### Formation energy and density for crystals that contain tungsten

The table lists 13 crystals that contain tungsten with their formation energy and density, calculated with r2SCAN in VASP. Values of mean atomic mass follow directly from the chemical formula.

\begin{tabular}{lrrrr}
\hline
crystal & structure & mean atomic mass (u) & formation energy (eV/atom) & density (g/cm³) \\
\hline
Ta3WC4 & Pmmm & 96.8 & -0.48 & 14.678 \\
VWC2 & Pmm2 & 64.7 & -0.16 & 10.901 \\
NbAlRhW & P4mm & 101.7 & -0.30 & 10.878 \\
TiCo4W & R-3m & 77.9 & -0.07 & 10.458 \\
HfW3O8 & C222 & 71.5 & -2.29 & 10.419 \\
HfTiW2Si4 & Pmm2 & 88.3 & -0.20 & 9.441 \\
W2MoSi3C3 & I4mm & 64.9 & 0.38 & 9.383 \\
W2Mo4Si3 & C2 & 92.9 & 0.38 & 8.743 \\
ZrWMo2Si4 & Pmm2 & 72.4 & -0.18 & 7.657 \\
TiNb2WC4 & P3m1 & 58.2 & -0.18 & 7.579 \\
Ti6VW3Si6 & P312 & 66.1 & -0.65 & 7.372 \\
WMoO6 & P4/nmm & 47.0 & -2.19 & 5.540 \\
Al10WMo & P321 & 45.8 & -0.23 & 5.041 \\
\hline
\end{tabular}

A higher mean atomic mass tends to go with a higher density, though not in every case. An exception is W2Mo4Si3: its mean atomic mass is higher than that of VWC2 (92.9 u against 64.7 u), yet its density is lower (8.743 g/cm³ against 10.901 g/cm³). W2Mo4Si3 has the heavier atoms but is the less dense of the two, because its atoms take up more room: a volume per atom of 17.636 Å³ against 9.856 Å³ for VWC2. Density is the mean atomic mass divided by the volume per atom, so this accounts for the difference. The 5 crystals that contain molybdenum have a mean density of 7.273 g/cm³, the others one of 10.216 g/cm³.